Transverse speed of sound and bulk modulus across crystals that contain oxygen

Below are 18 crystals that contain oxygen with their transverse speed of sound and bulk modulus, each calculated with SevenNet-0 using SevenNet.

| crystal | structure | transverse speed of sound (km/s) | bulk modulus (GPa) |
|---|---|---|---|
| Cs2AgAuO2 | C2/m | 0.968 | 16 |
| Ba6SnPbO2 | Fm-3m | 1.656 | 42 |
| PbSO4 | Pmn2_1 | 1.776 | 38 |
| BaPbO3 | Imma | 1.925 | 93 |
| Th4Se3SO4 | I4mm | 2.225 | 112 |
| SnSiO4 | I-4 | 2.237 | 18 |
| CdSnO3 | R-3 | 2.404 | 133 |
| MgZn2CdO4 | I-42m | 2.609 | 117 |
| La2SiGeO7 | Cm | 2.704 | 106 |
| NbCrO4 | Cmcm | 2.727 | 85 |
| Li3AgO3 | P4_2/mnm | 2.861 | 66 |
| Zn2GaNO2 | Cmc2_1 | 3.005 | 139 |
| Na8TiSiO8 | P1 | 3.230 | 51 |
| LuYSc2O6 | R3 | 3.505 | 128 |
| BaHfAl2O6 | P4/mmm | 3.607 | 205 |
| Sc2AlInO6 | R3 | 3.912 | 173 |
| Ca2TaAlO6 | Fm-3m | 4.184 | 177 |
| SiO2 | P4_2/mnm | 7.083 | 310 |

SiO2 has the highest transverse speed of sound in the table (7.083 km/s), and Cs2AgAuO2 has the lowest (0.968 km/s). The bulk modulus tends to be higher where the transverse speed of sound is higher. One exception: Na8TiSiO8 has a higher transverse speed of sound than CdSnO3 (3.230 km/s against 2.404 km/s), while its bulk modulus is lower (51 GPa against 133 GPa).